Band gap, electron affinity and ionisation energy of films with (110) faces

The table below lists band gap, electron affinity and ionisation energy for 14 films with (110) faces, all calculated with LAK in VASP 6.6.1. The crystal structures had been relaxed with PBE before these calculations.

```
crystal	crystal structure	film	band gap (eV)	electron affinity (eV)	ionisation energy (eV)
NaLiCl2(110)	–	8 Å, Li at the surface	5.26	2.1	7.32
MgHfN2(110)	I-42d	8.6 Å	1.43	2.7	4.16
TaAlO4(110)	C2/m	10.9 Å	4.32	3.0	7.34
Ge5Sn(110)	C2/m	7.9 Å, H-capped	1.81	3.2	5.03
AlSb(110)	zinc blende	4.4 Å	1.73	3.6	5.31
MgSe(110)	rock salt	9.7 Å	1.44	3.7	5.10
CdTe(110)	zinc blende	11.7 Å	1.70	3.8	5.51
AlAs(110)	zinc blende	16.2 Å	1.62	4.1	5.68
GaN(110)	–	8 Å, Ga at the surface	1.88	4.1	6.01
InAgSe2(110)	I-42d	6.6 Å	1.77	4.2	5.93
CdSe(110)	zinc blende	8.8 Å	1.89	4.2	6.10
NbNO(110)	I4_1md	7.0 Å	2.22	4.4	6.57
HgTe(110)	zinc blende	14.1 Å	0.41	4.6	5.02
GdVO4(110)	I4_1/amd	10.3 Å	3.10	4.7	7.79
```

Crystals with a higher ionisation energy mostly have a larger band gap as well, though not in every case. Against the tendency, AlAs(110) and Ge5Sn(110) stand the other way round in band gap: AlAs(110) has the higher ionisation energy (5.68 eV vs. 5.03 eV), but a band gap of 1.62 eV, which is smaller than 1.81 eV.